Computed values of band gaps for crystals with the wurtzite structure

For 8 crystals with the wurtzite structure, the band gaps were calculated with LDA, using GPAW 26.7.0, and are given below. All crystals were taken in structures that had already been relaxed with PBE. The mean atomic mass was taken from the formula and was not calculated.

<table>
<tr><th>crystal</th><th>band gap (eV)</th><th>mean atomic mass (u)</th></tr>
<tr><td>ZnS</td><td>1.849</td><td>48.72</td></tr>
<tr><td>SiC</td><td>2.267</td><td>20.05</td></tr>
<tr><td>GaP</td><td>1.196</td><td>50.35</td></tr>
<tr><td>GaSb</td><td>0.000</td><td>95.74</td></tr>
<tr><td>AlAs</td><td>0.000</td><td>50.95</td></tr>
<tr><td>BeO</td><td>7.323</td><td>12.51</td></tr>
<tr><td>CdSe</td><td>0.292</td><td>95.69</td></tr>
<tr><td>MgO</td><td>3.323</td><td>20.15</td></tr>
</table>

In most cases, a larger band gap went with a lower mean atomic mass. One counterexample was CdSe, whose band gap of 0.292 eV was larger than that of AlAs, at 0.000 eV. Its mean atomic mass, 95.69 u, was nevertheless higher than the 50.95 u found for AlAs.